## Films that contain oxygen, calculated electron affinity, ionisation energy and minimum direct gap

The table below lists the electron affinity, ionisation energy and minimum direct gap of 7 films that contain oxygen, all calculated with BLYP in VASP 6.6.1. Before these calculations, all structures were relaxed with PBE.

<table>
<tr><th>crystal</th><th>crystal structure</th><th>film</th><th>electron affinity (eV)</th><th>ionisation energy (eV)</th><th>minimum direct gap (eV)</th></tr>
<tr><td>ZrO2(100)</td><td>Pca2_1</td><td>10.6 Å</td><td>3.210</td><td>6.95</td><td>3.742</td></tr>
<tr><td>CO2(001)</td><td>P4_12_12</td><td>4.2 Å</td><td>3.756</td><td>8.97</td><td>5.326</td></tr>
<tr><td>HfGeO4(100)</td><td>Cmmm</td><td>13.2 Å</td><td>6.619</td><td>7.72</td><td>1.097</td></tr>
<tr><td>MgZnO2(11-20)</td><td>P3m1</td><td>6.6 Å</td><td>3.433</td><td>5.70</td><td>2.274</td></tr>
<tr><td>AgReO4(001)</td><td>I4_1/a</td><td>5.8 Å</td><td>4.966</td><td>7.35</td><td>2.454</td></tr>
<tr><td>In2Ge2O7(110)</td><td>C2/m</td><td>15.9 Å</td><td>5.798</td><td>7.26</td><td>1.627</td></tr>
<tr><td>SiO2(0001)</td><td>P3_121</td><td>9.2 Å</td><td>4.729</td><td>8.25</td><td>3.564</td></tr>
</table>

Minimum direct gap runs from 1.097 eV for HfGeO4(100) up to 5.326 eV for CO2(001). Minimum direct gap and electron affinity broadly run against each other here: a larger minimum direct gap usually comes with a smaller electron affinity. It does not hold for SiO2(0001) against MgZnO2(11-20): minimum direct gap 3.564 eV against 2.274 eV, but electron affinity 4.729 eV against 3.433 eV, so the electron affinity of SiO2(0001) is larger.